### Point defects in crystals that contain antimony: outward shift of the neighbours and defect formation energy

Calculations with PET-MAD-S 1.6, performed in UPET 0.3.1, yield the outward shift of the neighbours and defect formation energy of the 12 point defects in crystals that contain antimony listed below.

```
crystal,crystal structure,defect,mean outward shift of neighbours (Å),defect formation energy (eV)
Ti6GaBSb,P-6,"Ti vacancy (14-fold site), cell of 26 atoms",0.10,3.3
Hf2CuSb3,P-4m2,"Hf vacancy, cell of 23 atoms",0.00,2.6
AlInSbP,R3m,"Al-on-Sb antisite, cell of 28 atoms",-0.06,0.5
Bi4Sb2Te9,–,"Bi-on-Te antisite (next to 3 Bi), sheet, cell of 30 atoms",-0.10,0.8
IrSb3,Im-3,"Ir-on-Sb antisite, cell of 32 atoms",-0.12,4.3
BaCaAu2Sb2,P-3m1,"Au vacancy, cell of 23 atoms",-0.12,0.9
Al2InSb3,I-4m2,"Al vacancy, cell of 29 atoms",-0.26,2.8
AlGa2InSb4,R3m,"Ga vacancy (site 2 of 2), cell of 31 atoms",-0.26,2.4
GaSb,zinc blende,"Ga vacancy, cell of 31 atoms",-0.30,1.8
Ga2InB2Sb5,R3m,"Ga vacancy (site 2 of 2), cell of 29 atoms",-0.32,1.8
InSb,zinc blende,"Sb vacancy, cell of 31 atoms",-0.44,2.3
Ga2InSb2P,P3m1,"Ga vacancy (next to 3 P and 1 Sb), cell of 23 atoms",-0.51,1.8
```

A relation between the defect formation energy and the outward shift of the neighbours is not apparent from these data. Of all crystals listed, the Ir-on-Sb antisite in IrSb3 has the highest defect formation energy (4.3 eV) and the Al-on-Sb antisite in AlInSbP the lowest (0.5 eV).